Table of volume per atom and density for crystals of space group Amm2

Below are 11 crystals of space group Amm2. For each one the volume per atom and density were calculated with PBEsol, using the unnamed plane-wave code.

```
crystal      volume per atom (Å³)  density (g/cm³)
ScZrAgHg5                   20.13            12.86
Th3AlGa2Rh3                 19.81            10.91
La2BC3                      17.22             5.22
Ba2VAsO6                    16.25             5.07
WPbO5                       15.04             7.43
PbZrO3                      14.46             7.96
WSnO5                       13.98             6.49
Ba3ZrTi2O9                  13.22             6.22
RuWO5                       12.76             6.78
WGeO5                       12.38             6.45
Mn3FeCo4B4                   8.53             8.11
```

The density ranges from 5.07 g/cm³ for Ba2VAsO6 to 12.86 g/cm³ for ScZrAgHg5. Compare the density with the volume per atom. No clear pattern appears. Recall the relation. Density equals mean atomic mass over volume per atom. If the mass is in u and the volume in Å³, the factor 1.6605 converts the result to g/cm³. Split the table in two. The 7 crystals that contain oxygen have a mean density of 6.63 g/cm³. The rest have 9.28 g/cm³. Compare PbZrO3 with Mn3FeCo4B4. The density is almost equal, 7.96 g/cm³ and 8.11 g/cm³. But the volume per atom is 14.46 Å³ for PbZrO3 and 8.53 Å³ for Mn3FeCo4B4. Going down the group in WGeO5 6.45 g/cm³, WSnO5 6.49 g/cm³, WPbO5 7.43 g/cm³, the density rises step by step.